Surface energy, electron affinity and band gap of films with (100) faces that contain sulfur from calculation

The surface energy, electron affinity and band gap shown in the table for 6 films with (100) faces that contain sulfur are not measured but computed, using r2SCAN as implemented in the unnamed plane-wave code.

| crystal | crystal structure | film | surface energy (J/m²) | electron affinity (eV) | band gap (eV) |
|---|---|---|---|---|---|
| Mg2AlAgS4(100) | I-42m | 5.7 Å | 0.916 | 4.314 | 2.032 |
| ZnCd2S3(100) | C2 | 6.0 Å | 0.507 | 3.866 | 2.353 |
| SrS3(100) | Aea2 | 16.9 Å | 0.335 | 3.240 | 1.372 |
| CdHgS2(100) | Pna2_1 | 7.2 Å | 0.295 | 4.518 | 1.466 |
| AgSbS(100) | Pnma | 6.2 Å | 0.275 | 4.336 | 0.589 |
| Ag2SnSeS2(100) | Cmc2_1 | 12.2 Å | 0.190 | 4.384 | 1.204 |

ZnCd2S3(100) stands out with a band gap of 2.353 eV, the largest in the table, while the band gap of AgSbS(100), at 0.589 eV, is the smallest. Crystals with a larger band gap tend to have a higher surface energy as well, although this is a tendency rather than a strict rule. ZnCd2S3(100) and Mg2AlAgS4(100) run against this tendency. ZnCd2S3(100) has the larger band gap (2.353 eV against 2.032 eV), while its surface energy of 0.507 J/m² is lower than the 0.916 J/m² of Mg2AlAgS4(100).